This table holds calculated minimum direct gaps for 10 crystals of three elements. The method is vdW-DF-cx, and the program is SIESTA. The crystal structures were relaxed beforehand with PBEsol, a different method from the one used here. The mean atomic mass is not a calculated result. It follows from the formula.

```
crystal,structure,mean atomic mass (u),minimum direct gap (eV)
Si3Ge2C3,Fmm2,33,0.59
GaInP2,P3m1,62,0.74
Cs2SnBr6,Fm-3m,96,1.24
Sc3InN4,R-3m,38,1.65
GaInO3,R3c,47,1.76
AlInO3,R3c,38,2.44
MgZnO2,C2/m,30,2.54
Ba2ZrO4,I4/mmm,61,3.15
TaPO5,P4/nmm,42,4.09
LaY3O6,R3,50,4.53
```

The minimum direct gap ranges from 0.59 eV for Si3Ge2C3 up to 4.53 eV for LaY3O6. In this table the minimum direct gap and the mean atomic mass show no clear relation. Mean minimum direct gap: 3.08 eV for the 6 crystals that contain oxygen, 1.05 eV for all others.